The following table gives calculated surface energy and work function for 12 films with (001) faces. The calculations used PBEsol and were carried out with VASP.

```json
[
  {"crystal": "NiS(001)", "crystal structure": "rock salt", "film": "4.7 Å", "surface energy (J/m²)": 0.4, "work function (eV)": 5.1},
  {"crystal": "Ru(001)", "crystal structure": "fcc", "film": "20.7 Å", "surface energy (J/m²)": 3.5, "work function (eV)": 5.0},
  {"crystal": "FeCo(001)", "crystal structure": "Imma", "film": "7.9 Å", "surface energy (J/m²)": 2.6, "work function (eV)": 5.0},
  {"crystal": "Au(001)", "crystal structure": "I4/mmm", "film": "5.7 Å", "surface energy (J/m²)": 1.4, "work function (eV)": 4.9},
  {"crystal": "WP(001)", "crystal structure": "Pnma", "film": "9.3 Å", "surface energy (J/m²)": 2.5, "work function (eV)": 4.9},
  {"crystal": "NiP2(001)", "crystal structure": "Pa-3", "film": "10.8 Å", "surface energy (J/m²)": 1.2, "work function (eV)": 4.9},
  {"crystal": "CrFeSi2(001)", "crystal structure": "P2_1", "film": "9.0 Å", "surface energy (J/m²)": 3.0, "work function (eV)": 4.7},
  {"crystal": "NiAuSn(001)", "crystal structure": "I4/mmm", "film": "18.8 Å", "surface energy (J/m²)": 0.8, "work function (eV)": 4.5},
  {"crystal": "ZrSb(001)", "crystal structure": "P2_13", "film": "5.6 Å", "surface energy (J/m²)": 0.7, "work function (eV)": 4.5},
  {"crystal": "Ti3Sn2Sb2(001)", "crystal structure": "C2/m", "film": "10.7 Å", "surface energy (J/m²)": 0.7, "work function (eV)": 4.5},
  {"crystal": "Ti2AlCu(001)", "crystal structure": "P2_1/m", "film": "7.5 Å", "surface energy (J/m²)": 2.6, "work function (eV)": 4.2},
  {"crystal": "NbH(001)", "crystal structure": "I4/mmm", "film": "5.9 Å", "surface energy (J/m²)": 2.7, "work function (eV)": 3.9}
]
```

No systematic connection between the work function and the surface energy is apparent in these data.